# Survey of volume per atom and net spin moment per atom across crystals of space group P-1

For 13 crystals of space group P-1, the volume per atom and net spin moment per atom were calculated with PBE+U using VASP, and the results are collected in the table below. The mean atomic mass listed here requires no calculation beyond averaging the atomic masses in the formula.

| crystal | volume per atom (Å³) | net moment per atom (μB) | mean atomic mass (u) |
|---|---|---|---|
| EuGeS3 | 26.53 | 1.40 | 64.2 |
| VNiMoO7 | 14.45 | 0.30 | 31.8 |
| YCrSnO5 | 15.42 | 0.00 | 42.5 |
| VSnBiO5 | 16.57 | 0.00 | 57.3 |
| ScNi2O4 | 9.93 | 0.14 | 32.3 |
| ZnNi6O8 | 13.11 | 0.40 | 36.4 |
| Na6NiB4O10 | 13.27 | 0.10 | 19.0 |
| Cs2K2Co3O5 | 18.24 | 0.00 | 50.1 |
| BaCoP2O7 | 13.70 | 0.27 | 33.7 |
| MnCo7O12 | 9.00 | 0.10 | 33.0 |
| Na3V2NiO6 | 10.76 | 0.00 | 27.1 |
| Y4CoO7 | 13.39 | 0.00 | 43.9 |
| BaNiP2O7 | 13.50 | 0.18 | 33.6 |

Within this set, knowing the net spin moment per atom of a crystal says little about its mean atomic mass.